Results for films that contain vanadium: mean nearest-neighbour distance and surface energy

For this report I calculated the mean nearest-neighbour distance and surface energy of 11 films that contain vanadium with PET-OMat-S, using UPET 0.3.1, and the results are collected in the table.

\begin{tabular}{lrrrr}
\hline
crystal & crystal structure & film & mean nearest-neighbour distance (Å) & surface energy (J/m²) \\
\hline
NbVC(11-20) & P3m1 & 7.6 Å & 2.03 & 2.914 \\
V2AlC(11-20) & P6\_3/mmc & 4.3 Å & 2.12 & 2.709 \\
VNi2(001) & Immm & 18.8 Å & 2.50 & 2.518 \\
VCoSi(110) & half-Heusler & 3.8 Å & 2.21 & 2.413 \\
VNi4Mo(100) & C2/m & 8.4 Å & 2.49 & 2.343 \\
VMoN2(10-10) & P6\_3/mmc & 12.1 Å & 2.06 & 2.279 \\
VAlCo2(110) & Heusler & 4.0 Å & 2.34 & 2.138 \\
Ti2VSi3(010) & Amm2 & 3.7 Å & 2.51 & 2.018 \\
VAlC2(11-20) & P6\_3mc & 6.6 Å & 1.88 & 1.913 \\
VMoGe4(010) & P2\_1/m & 3.4 Å & 2.54 & 1.406 \\
LiLaVO4(100) & P4/nmm & 3.8 Å & 1.95 & 0.653 \\
\hline
\end{tabular}

The mean nearest-neighbour distance ranges from 1.88 Å for VAlC2(11-20) to 2.54 Å for VMoGe4(010). As far as this table shows, the mean nearest-neighbour distance does not follow the surface energy in any obvious way.